# Crystals of space group P-4m2 that contain tellurium and their band gaps

For 15 crystals of space group P-4m2 that contain tellurium, the band gaps given below were obtained from PBEsol calculations carried out in Quantum ESPRESSO. The mean atomic mass listed in the table is obtained from the formula and does not depend on the calculations.

```
crystal     mean atomic mass (u)  band gap (eV)
Zn4TeS3                       61           1.05
Zn4TeSeS2                     67           0.96
Mn2TeSe                       79           0.00
AlCuTe2                       86           0.70
Zn6Te5S                       89           1.12
AlAgTe2                       98           0.54
Cd6Te5S                      112           0.54
Cd4Te3Se                     114           0.49
AgInTe2                      119           0.00
ZrSnTe4                      120           0.00
ZnCd2HgTe4                   125           0.28
Hg4TeSeS2                    134           0.00
CdPbTe2                      144           0.47
Hg2TeSe                      152           0.00
Hg6Te5S                      156           0.00
```

- A higher mean atomic mass is, for most entries, accompanied by a smaller band gap.
- Compared with Mn2TeSe, Cd4Te3Se combines a higher mean atomic mass (114 u versus 79 u) with a larger band gap (0.49 eV versus 0.00 eV), contrary to the tendency stated above.
- CdPbTe2 and AgInTe2 form another such case. With 144 u, CdPbTe2 has a higher mean atomic mass than AgInTe2 with 119 u, but its band gap is larger, at 0.47 eV against 0.00 eV.
- Down the group, the band gap falls at each step: Zn6Te5S 1.12 eV, Cd6Te5S 0.54 eV, Hg6Te5S 0.00 eV.